**Young's modulus and volume per atom for a set of crystals that contain aluminium**

The data set covers 10 crystals that contain aluminium. For each of them the table gives the Young's modulus and volume per atom, calculated with optB88-vdW in SIESTA.

| crystal | structure | Young's modulus (GPa) | volume per atom (Å³) |
|---|---|---|---|
| AlIO | Pmmn | 73.2 | 20.0 |
| AlClO | Pmmn | 92.7 | 15.1 |
| Al3Co | Cu3Au type | 144.2 | 13.8 |
| AlIn3N4 | P-43m | 153.1 | 14.8 |
| AlBP2 | R3m | 172.0 | 16.6 |
| InAlN2 | P-4m2 | 190.4 | 13.3 |
| Al3InN4 | P-43m | 242.2 | 11.9 |
| YScAlN3 | P3m1 | 293.1 | 11.6 |
| ScAlInN3 | P3m1 | 294.9 | 11.1 |
| Sc2AlInN4 | Cmmm | 325.6 | 11.3 |

The Young's modulus and the volume per atom tend to run against each other: where the Young's modulus is higher, the volume per atom is mostly smaller. AlBP2 has a higher Young's modulus than Al3Co (172.0 GPa against 144.2 GPa), yet its volume per atom is larger (16.6 Å³ against 13.8 Å³). For the 3 crystals that contain scandium, the Young's modulus averages 304.5 GPa, against 152.5 GPa for the remaining ones. The Young's modulus ranges from 73.2 GPa for AlIO up to 325.6 GPa for Sc2AlInN4.